A table of crystals with the rock-salt structure with their volume per atom and longitudinal speed of sound

Calculations with HSE06 in the unnamed plane-wave code supply the volume per atom and longitudinal speed of sound of 9 crystals with the rock-salt structure, and these values make up the table below.

```
crystal,volume per atom (Å³),longitudinal speed of sound (km/s)
ZrC,12.900,8.514
GaN,9.321,7.949
TaC,11.006,6.845
TaB,11.979,6.144
MgSe,20.404,5.496
TaGe,17.750,4.761
CdS,20.271,4.707
MgTe,26.059,4.441
PbS,26.579,3.678
```

The volume per atom is largest for PbS, which reaches 26.579 Å³, and smallest for GaN, which has 9.321 Å³. A higher longitudinal speed of sound is generally accompanied by a smaller volume per atom in this table.

One exception is ZrC. Its longitudinal speed of sound of 8.514 km/s exceeds the 6.845 km/s of TaC, while its volume per atom, at 12.900 Å³, is larger than that of TaC, at 11.006 Å³. The mean volume per atom is 13.578 Å³ among the 3 crystals that contain tantalum and 19.256 Å³ among the rest.